**Calculated formation energy, longitudinal speed of sound, Debye temperature and elastic constant C11 for crystals of space group I-4**

Below are formation energy, longitudinal speed of sound, Debye temperature and elastic constant C11 for 14 crystals of space group I-4. Every value is a calculated result. The calculations used PET-OMat-S and were run in UPET 0.3.1.

| crystal | formation energy (eV/atom) | longitudinal speed of sound (km/s) | elastic Debye temperature (K) | C11 (GPa) |
|---|---|---|---|---|
| HfGe5Pb4 | 0.3195 | 2.800 | 133 | 51.6 |
| Cd2GePbAs4 | −0.0235 | 3.489 | 199 | 60.4 |
| ZnCuAgSiTe4 | −0.1727 | 3.606 | 204 | 62.8 |
| InAg2BSe4 | −0.2414 | 3.690 | 203 | 73.4 |
| AlInCu2Te4 | −0.3105 | 3.641 | 206 | 62.2 |
| MnCuAgSnSe4 | −0.3187 | 3.647 | 195 | 62.6 |
| Ga5As4P | −0.3463 | 4.896 | 333 | 108.6 |
| GaCuHg2S4 | −0.3516 | 3.904 | 235 | 80.4 |
| ZnAg2SiSe4 | −0.3900 | 3.780 | 210 | 69.5 |
| AlGa4P5 | −0.4618 | 6.229 | 440 | 132.8 |
| VZnCu2S4 | −0.5732 | 5.136 | 302 | 96.4 |
| MgZnCd2Se4 | −0.7979 | 3.869 | 218 | 61.8 |
| Na2BeSnS4 | −0.8964 | 4.532 | 279 | 72.1 |
| TiSi4GeN8 | −0.9034 | 9.781 | 818 | 321.5 |

Sorting by longitudinal speed of sound gives a rough picture of the formation energy. Crystals with a higher longitudinal speed of sound mostly have a lower formation energy. The tendency does not hold for every pair. For Ga5As4P, the longitudinal speed of sound is higher than for MgZnCd2Se4 (4.896 km/s and 3.869 km/s), but the formation energy is higher (−0.3463 eV/atom and −0.7979 eV/atom).

Another exception is AlGa4P5 compared with Na2BeSnS4. AlGa4P5 has the higher longitudinal speed of sound, at 6.229 km/s against 4.532 km/s. Its formation energy is nonetheless higher, at −0.4618 eV/atom against −0.8964 eV/atom. The formation energy ranges from −0.9034 eV/atom for TiSi4GeN8 to 0.3195 eV/atom for HfGe5Pb4.